**Table of mean nearest-neighbour distance, band gap and density for crystals of space group Cm**

Here I collect 14 crystals of space group Cm and give their mean nearest-neighbour distance, band gap and density, each calculated with PBE using Quantum ESPRESSO 7.5.

```
crystal,mean nearest-neighbour distance (Å),band gap (eV),density (g/cm³)
Al5GaInAs6P,2.4687,1.1,4.0
MnH4BrClO2,1.4103,2.0,2.5
Si4GeC5,1.9008,1.4,3.8
CuAg2TeS3Br,2.4075,0.9,4.9
NbW2Mo2,2.7364,0.0,13.3
Al4GaInN6,1.9248,2.3,4.5
TaNb5N6,2.2062,0.0,9.4
HfNb2MoN4,2.1886,0.0,9.9
ZrHfTiNi3Sn3,2.5984,0.4,8.4
TiCrCN,2.0784,0.0,5.6
ZrTi3O8,1.8872,2.9,3.9
LiAgN2O4,1.4833,1.6,3.3
MgCd7Te5Se3,2.7464,0.6,5.2
Ba2Ti2N3F3,2.1125,0.0,5.2
```

A higher density usually goes with a smaller band gap here. Compare Al4GaInN6 with Si4GeC5. Although Al4GaInN6 has the higher density, 4.5 g/cm³ against 3.8 g/cm³, its band gap of 2.3 eV is larger than that of Si4GeC5, 1.4 eV. The 3 crystals that contain oxygen have a mean band gap of 2.2 eV, the others one of 0.6 eV.